**Crystals of two elements and their density and mean nearest-neighbour distance**

The following table holds calculated density and mean nearest-neighbour distance for 10 crystals of two elements. VASP 6.6.1 was used with RPBE+SOC for all of them.

| crystal | structure | density (g/cm³) | mean nearest-neighbour distance (Å) |
|---|---|---|---|
| Al3Ag | P4/mmm | 4.6 | 2.8876 |
| TiAl3 | P4/mmm | 3.2 | 2.8152 |
| Al3Cu | P4/mmm | 3.9 | 2.6938 |
| Al3Rh | P4/mmm | 4.9 | 2.6771 |
| GaP | zinc blende | 3.9 | 2.4045 |
| NbC | rock salt | 7.6 | 2.2508 |
| TaN | WC type | 14.6 | 2.2488 |
| WN | WC type | 15.6 | 2.2167 |
| TiC | rock salt | 4.8 | 2.1804 |
| GaN | zinc blende | 5.8 | 1.9842 |

Compare the density with the mean nearest-neighbour distance. Where the density is higher, the mean nearest-neighbour distance tends to be smaller. Not every pair follows the trend. For NbC, the density is 7.6 g/cm³ and the mean nearest-neighbour distance is 2.2508 Å. For TiC, they are 4.8 g/cm³ and 2.1804 Å. So NbC has the higher density but the larger mean nearest-neighbour distance. Compare TaN with GaN. The density is 14.6 g/cm³ for TaN and 5.8 g/cm³ for GaN. TaN thus has the higher density. Its mean nearest-neighbour distance is nevertheless larger, with 2.2488 Å versus 1.9842 Å. This is another exception.